### Crystals of two elements: volumes per atom

Listed below are the volumes per atom of 12 crystals of two elements. The numbers come from calculations with optPBE-vdW as the method and VASP 6.6.1 as the code. Unlike the other columns, the mean atomic mass needs no calculation. It is fixed by the chemical formula.

<table>
<tr><th>crystal</th><th>mean atomic mass (u)</th><th>volume per atom (Å³)</th></tr>
<tr><td>Au2Pb (cubic Laves)</td><td>200.38</td><td>22.6</td></tr>
<tr><td>PbSe (rock salt)</td><td>143.09</td><td>30.4</td></tr>
<tr><td>In2Au (antifluorite)</td><td>142.20</td><td>25.7</td></tr>
<tr><td>HfO2 (rutile)</td><td>70.16</td><td>12.8</td></tr>
<tr><td>HfO2 (P4_2/mnm)</td><td>70.16</td><td>12.8</td></tr>
<tr><td>Mg3Sb2 (P-3m1)</td><td>63.29</td><td>26.8</td></tr>
<tr><td>TaF3 (ReO3 type)</td><td>59.49</td><td>17.7</td></tr>
<tr><td>CaNi2 (cubic Laves)</td><td>52.49</td><td>15.6</td></tr>
<tr><td>ScS (rock salt)</td><td>38.51</td><td>18.0</td></tr>
<tr><td>TiO2 (P4_2/mnm)</td><td>26.62</td><td>10.7</td></tr>
<tr><td>Al2O3 (R-3c)</td><td>20.39</td><td>8.8</td></tr>
<tr><td>MgO2 (Pa-3)</td><td>18.77</td><td>9.7</td></tr>
</table>

As a rule, where the mean atomic mass is higher, the volume per atom is larger too. The mean atomic mass of HfO2 (rutile) is higher than that of ScS, 70.16 u compared with 38.51 u, and still its volume per atom is smaller: 12.8 Å³ for HfO2 (rutile), 18.0 Å³ for ScS. The volume per atom spans from 8.8 Å³ for Al2O3 to 30.4 Å³ for PbSe. The 5 crystals that contain oxygen have a mean volume per atom of 11.0 Å³, the others one of 22.4 Å³.